# Crystals of space group Fm-3m: computed phonon-limited resistivity at 300 K, shear modulus, electron–phonon coupling constant and density of states near the Fermi level

In the following table, 18 crystals of space group Fm-3m are compared by their phonon-limited resistivity at 300 K, shear modulus, electron–phonon coupling constant and density of states near the Fermi level, each value calculated with PBEsol in the unnamed code.

| crystal | resistivity from phonons at 300 K (μΩ cm) | shear modulus (GPa) | electron–phonon coupling λ | DOS within 0.2 eV of the Fermi level (states/eV per atom) |
|---|---|---|---|---|
| Ba2ZrTaO6 | 15 | 93 | 0.2 | 0.19 |
| Ba2TiTaO6 | 14 | 107 | 0.2 | 0.21 |
| CuAg7 | 2 | 41 | 0.1 | 0.29 |
| CuAu7 | 4 | 27 | 0.2 | 0.31 |
| NiCu7 | 3 | 65 | 0.1 | 0.34 |
| K2ZrRuO6 | 12 | 100 | 0.1 | 0.48 |
| K2NbRuO6 | 15 | 118 | 0.2 | 0.52 |
| NbMo3 | 6 | 111 | 0.3 | 0.53 |
| InPd6Sn | 21 | 53 | 0.3 | 0.63 |
| AlIr7 | 9 | 208 | 0.4 | 0.77 |
| Y6Al2O | 41 | 42 | 0.3 | 0.77 |
| TiRh7 | 8 | 165 | 0.3 | 0.85 |
| Sc6Al2O | 45 | 53 | 0.4 | 0.94 |
| Sc6Ga2O | 59 | 49 | 0.4 | 0.97 |
| Ni6Cu2C | 7 | 76 | 0.0 | 1.04 |
| Nb3W | 9 | 46 | 0.7 | 1.06 |
| Pt7Sn | 23 | 59 | 0.3 | 1.10 |
| TiPd7 | 18 | 73 | 0.3 | 1.11 |

AlIr7 has the highest shear modulus in the table, 208 GPa, and CuAu7 the lowest shear modulus, 27 GPa. No clear relation between shear modulus and phonon-limited resistivity at 300 K appears in this table.